The data set contains 8 films with (010) faces. For each, the ionisation energy and electron affinity were calculated with PBEsol, using GPAW with local orbitals. Before the present calculations, each structure was relaxed with r2SCAN.

```
crystal          crystal structure    film  ionisation energy (eV)  electron affinity (eV)
CaH2(010)                     Pnma   5.4 Å                    4.52                    1.24
Ge2BiSbTe5(010)                 Cm  12.1 Å                    4.53                    3.87
PbTe(010)                NiAs type   7.7 Å                    4.70                    4.05
Ge6TeSe5(010)                   Cm   5.9 Å                    5.15                    4.04
ZnCd2Te2Se(010)               Imm2   8.8 Å                    5.26                    4.08
Zn5Te4Se(010)                   Cm   8.5 Å                    5.31                    3.47
In4AsP3(010)                    Cm   6.3 Å                    5.40                    4.17
HfTiS4(010)                   Cmmm  16.8 Å                    6.14                    6.10
```

The electron affinity ranges from 1.24 eV for CaH2(010) to 6.10 eV for HfTiS4(010). In general, a higher ionisation energy is accompanied by a larger electron affinity, with some exceptions. One case that departs from this is Zn5Te4Se(010), whose ionisation energy of 5.31 eV exceeds the 4.70 eV of PbTe(010), while its electron affinity of 3.47 eV is smaller than the 4.05 eV of PbTe(010). A similar ionisation energy does not imply a similar electron affinity: CaH2(010) (4.52 eV, 1.24 eV) and Ge2BiSbTe5(010) (4.53 eV, 3.87 eV) are an example.